## Crystals with the zinc-blende structure, band gap, mean nearest-neighbour distance and density

For 12 crystals with the zinc-blende structure I calculated the band gap, mean nearest-neighbour distance and density with WC, running the calculations in SIESTA 5.4.2. The table lists the results. The column with the mean atomic mass comes from the formulas, not from the calculations.

```
crystal  band gap (eV)  mean atomic mass (u)  mean nearest-neighbour distance (Å)  density (g/cm³)
HgSe             0.000                   140                                 2.69            7.780
InSb             0.000                   118                                 2.84            5.576
AgI              1.430                   117                                 2.79            5.803
GaSb             0.000                    96                                 2.67            5.451
CuI              1.477                    95                                 2.58            6.011
MgTe             2.431                    76                                 2.81            3.710
AlSb             1.209                    74                                 2.68            4.165
CdS              1.165                    72                                 2.51            4.903
BSb              0.810                    66                                 2.28            6.036
RbO              0.000                    51                                 2.69            2.822
TiC              0.364                    30                                 2.04            3.827
ScN              2.365                    29                                 2.10            3.433
```

As a rule, the mean atomic mass is higher where the mean nearest-neighbour distance is larger, though not in every case. Compare RbO with CuI. With 2.69 Å against 2.58 Å, RbO has a larger mean nearest-neighbour distance, yet its mean atomic mass of 51 u is lower than the 95 u of CuI. I find no steady trend in the mean nearest-neighbour distance along BSb 2.28 Å, AlSb 2.68 Å, GaSb 2.67 Å, InSb 2.84 Å, where a single element moves down a group.